The table covers 15 point defects in crystals that contain platinum. For each one it lists the change in volume per atom, substitution energy and distance to the site's neighbours, as calculated in VASP with rev-vdW-DF2.

```
crystal     crystal structure                      defect  change in volume (%)  substitution energy (eV)  mean distance to neighbours (Å)
PtSe2               CdI2 type  Te-doped, cell of 27 atoms                  3.11                      1.48                            2.786
TaPtSe4                 P-3m1   I-doped, cell of 24 atoms                  2.13                      0.65                            2.751
Pt4Se7S                    Pm  In-doped, cell of 24 atoms                  3.09                      0.00                            2.706
Pt3Se5S                  P3m1  In-doped, cell of 36 atoms                  1.30                     -0.27                            2.675
Pt3Se4S2                 P3m1  Sb-doped, cell of 36 atoms                  1.30                      0.23                            2.659
PdPtTe2S2                  Pm  Cl-doped, cell of 24 atoms                  1.57                     -0.08                            2.656
HfPtSe4                 P-3m1  Br-doped, cell of 24 atoms                  0.38                      0.42                            2.651
CrPtSe4                 P-3m1  Br-doped, cell of 24 atoms                  1.49                     -0.69                            2.611
PtSnSe2S2                P3m1   P-doped, cell of 24 atoms                 -0.18                      1.46                            2.597
PdPtSe4                P2_1/c  Au-doped, cell of 24 atoms                  0.69                      1.06                            2.596
TiPtSe2S2               P-3m1  Sb-doped, cell of 24 atoms                  2.17                      0.79                            2.565
ZrPtSe2S2                P3m1  Ta-doped, cell of 24 atoms                 -1.57                      1.81                            2.554
ZrPt2Se6                P-3m1  As-doped, cell of 36 atoms                 -0.54                      0.43                            2.531
TiPtTe2Se2                 Pm   P-doped, cell of 24 atoms                 -3.00                      0.87                            2.455
PtSnS4                   P3m1  Cr-doped, cell of 24 atoms                 -1.73                      0.10                            2.408
```

On the whole, change in volume per atom and distance to the site's neighbours move in the same direction here. Crystals with a larger change in volume per atom mostly show a larger distance to the site's neighbours. The tendency does not hold everywhere. Take Sb-doped TiPtSe2S2 and In-doped Pt3Se5S: Sb-doped TiPtSe2S2 has the larger change in volume per atom, 2.17 % against 1.30 %, but its distance to the site's neighbours of 2.565 Å is smaller than the 2.675 Å of In-doped Pt3Se5S. Of all the crystals listed, Te-doped PtSe2 has the largest change in volume per atom (3.11 %) and P-doped TiPtTe2Se2 the smallest (-3.00 %).